# Computed density of states near the Fermi level and work function for a set of films with (110) faces

The following table contains calculated density of states near the Fermi level and work function for 7 films with (110) faces. All calculations used rMS-RPBEl and were run in VASP. All calculations used structures that had been relaxed beforehand with r2SCAN.

```
crystal        crystal structure    film  DOS within 0.2 eV of the Fermi level (states/eV per atom)  work function (eV)
VO2(110)                  rutile  12.8 Å                                                      0.279               5.358
FeSi(110)              CsCl type  13.5 Å                                                      0.289               4.828
TiSi2(110)                  Fddd   6.2 Å                                                      0.450               4.781
Ag4TeSe5(110)               I4/m   6.2 Å                                                      0.581               5.042
Mn2Al(110)                I4/mmm   9.7 Å                                                      0.827               4.700
Ta8Au(110)                I4/mmm  20.4 Å                                                      0.912               4.654
Nb8In(110)                I4/mmm   6.9 Å                                                      1.409               4.377
```

The values of work function span the interval between 4.377 eV, for Nb8In(110), and 5.358 eV, for VO2(110). Crystals with a larger work function generally have a lower density of states near the Fermi level, although the trend is not without exceptions. Ag4TeSe5(110) and FeSi(110) provide a counterexample. The work function of Ag4TeSe5(110) is larger (5.042 eV against 4.828 eV), but the density of states near the Fermi level of Ag4TeSe5(110) is higher (0.581 states/eV per atom against 0.289 states/eV per atom).